Listed: degree of spin polarisation near the Fermi level and net spin moment per atom of 18 crystals of space group P4mm. All values were calculated with LAK in VASP. The crystal structures had been relaxed beforehand with PBE.

| crystal | degree of spin polarisation (%) | net moment per atom (μB) |
|---|---|---|
| TiAlCoIr | 86.8 | 0.27 |
| Fe2Ag3Pd3 | 67.6 | 0.96 |
| Co2Cu4PdPt | 57.5 | 0.54 |
| Mn2ZnPt | 48.0 | 1.82 |
| MnCdNiAg | 38.3 | 1.17 |
| TaFeNiPt | 38.0 | 1.03 |
| MnAlNiAg | 37.0 | 0.86 |
| TiAlCoNi | 32.3 | 0.34 |
| MnGaNiAg | 31.3 | 0.87 |
| SrCaMn2Bi4 | 22.8 | 1.12 |
| TiAlNiCu | 18.8 | 0.30 |
| Zr2HfVN4 | 17.9 | 0.30 |
| MnInNiAg | 17.8 | 1.03 |
| Zr2HfCrN4 | 16.0 | 0.39 |
| MnAl4CoNi4 | 4.4 | 0.54 |
| FeNiPtW | 3.3 | 1.04 |
| CrFeNiPt | 2.4 | 1.63 |
| FeNiPtMo | 0.2 | 1.00 |

Mn2ZnPt has the largest net spin moment per atom (1.82 μB) and TiAlCoIr the smallest net spin moment per atom (0.27 μB). The degree of spin polarisation near the Fermi level does not follow the net spin moment per atom in any clear way here. Mean net spin moment per atom: 0.30 μB for the 3 crystals that contain titanium, 0.95 μB for all others.